# Calculated effective electron mass and band gap: crystals of space group R3

For 13 crystals of space group R3, we calculated the effective electron mass and band gap with GLLB-SC, using GPAW. The results are collected in the table. Before these calculations, the structures had been relaxed with another method, r2SCAN.

| crystal | electron mass (mₑ) | band gap (eV) |
|---|---|---|
| Cd3Se2S | 0.12 | 1.66 |
| Al2Se3 | 0.22 | 2.73 |
| Zn2GeSnO6 | 0.26 | 3.83 |
| MgCdGeSnO6 | 0.29 | 3.56 |
| Zn2SiSnO6 | 0.29 | 4.21 |
| AlGa3O6 | 0.32 | 5.76 |
| Al2GaInO6 | 0.36 | 5.70 |
| ZnCdSi2O6 | 0.37 | 5.24 |
| MgHf2ZnO6 | 0.48 | 7.47 |
| CsKSnH6O6 | 0.52 | 6.87 |
| YSc2InO6 | 0.56 | 6.53 |
| Zr3Ge3N8 | 0.89 | 3.75 |
| NaLiNb2O6 | 1.59 | 5.72 |

- The band gap ranges from 1.66 eV for Cd3Se2S to 7.47 eV for MgHf2ZnO6.
- As a tendency, a crystal with a larger band gap also has a larger effective electron mass.
- Not every pair fits. Take AlGa3O6 (band gap 5.76 eV, effective electron mass 0.32 mₑ) and Zr3Ge3N8 (band gap 3.75 eV, effective electron mass 0.89 mₑ): AlGa3O6 has the larger band gap, yet its effective electron mass is smaller.
- A further exception appears when MgHf2ZnO6 is compared with NaLiNb2O6. The band gap of MgHf2ZnO6 is larger, at 7.47 eV versus 5.72 eV, while the effective electron mass of MgHf2ZnO6 is smaller, at 0.48 mₑ versus 1.59 mₑ.
- On average, the band gap is 5.49 eV for the 10 crystals that contain oxygen. For the remaining crystals it is 2.71 eV.
- Compare AlGa3O6 and NaLiNb2O6. Their band gap is almost equal, at 5.76 eV and 5.72 eV, while the effective electron mass is 0.32 mₑ for AlGa3O6 and 1.59 mₑ for NaLiNb2O6.